I calculated the band gap, density and volume per atom of 10 crystals that contain lithium with PBE+D3(BJ) in Quantum ESPRESSO 7.5, and the results are in the table below. I added the mean atomic mass for comparison. It comes from the formula, not from the calculations.

| crystal | band gap (eV) | density (g/cm³) | mean atomic mass (u) | volume per atom (Å³) |
|---|---|---|---|---|
| LiAg (CsCl type) | 0.000 | 6.5 | 57.41 | 14.6 |
| LiAlTe2 (Amm2) | 0.000 | 4.8 | 72.28 | 25.2 |
| LiHN2O6 (R32) | 0.000 | 2.3 | 13.20 | 9.5 |
| Li2N3 (C2/m) | 0.000 | 2.1 | 11.18 | 8.8 |
| LiC12 (P6/mmm) | 0.000 | 2.3 | 11.62 | 8.5 |
| Li5PH2 (P4/mmm) | 0.722 | 1.1 | 8.46 | 12.5 |
| Li2P3 (C2/m) | 0.826 | 2.0 | 21.36 | 17.9 |
| LiBiSCl2 (Cmcm) | 2.422 | 5.0 | 63.78 | 21.3 |
| Li2TeO3 (C2/c) | 3.239 | 4.0 | 31.58 | 13.0 |
| LiF (rock salt) | 9.350 | 2.7 | 12.97 | 8.0 |

There is a general tendency for the density and the mean atomic mass to rise together, though not in every case. This does not hold for LiC12 and Li2P3. Although LiC12 has a higher density, 2.3 g/cm³ against 2.0 g/cm³, its mean atomic mass of 11.62 u is lower than the 21.36 u of Li2P3.

It might seem that Li2P3, with the heavier atoms, should be denser than LiC12. It is less dense, though, because its atoms take up more room, at 17.9 Å³ per atom compared with 8.5 Å³. LiAg has the highest density in the table, 6.5 g/cm³, and Li5PH2 the lowest, 1.1 g/cm³.